# Table of volume per atom and longitudinal speed of sound: crystals of three elements

This table holds calculated volume per atom and longitudinal speed of sound for 7 crystals of three elements. The calculations were done in the unnamed plane-wave code at the r2SCAN level.

| crystal | structure | volume per atom (Å³) | longitudinal speed of sound (km/s) |
|---|---|---|---|
| CuBiO2 | R-3m | 17.20 | 4.31 |
| Mn3CdGe2 | P6/mmm | 17.45 | 4.41 |
| ScAuO2 | R-3m | 13.80 | 5.04 |
| In3Sb2P | I-4m2 | 31.86 | 3.87 |
| Hf4CN3 | Pm-3m | 11.80 | 6.19 |
| CaSiO3 | cubic perovskite | 9.11 | 10.55 |
| TiAlW2 | P4/mmm | 15.70 | 5.14 |

No crystal in the table exceeds the longitudinal speed of sound of CaSiO3, which is 10.55 km/s, and none falls below that of In3Sb2P, which is 3.87 km/s. On the whole, a higher longitudinal speed of sound goes together with a smaller volume per atom in this table. Compare Mn3CdGe2 with CuBiO2. The longitudinal speed of sound of Mn3CdGe2 is higher (4.41 km/s against 4.31 km/s), while its volume per atom is larger (17.45 Å³ against 17.20 Å³), contrary to the tendency.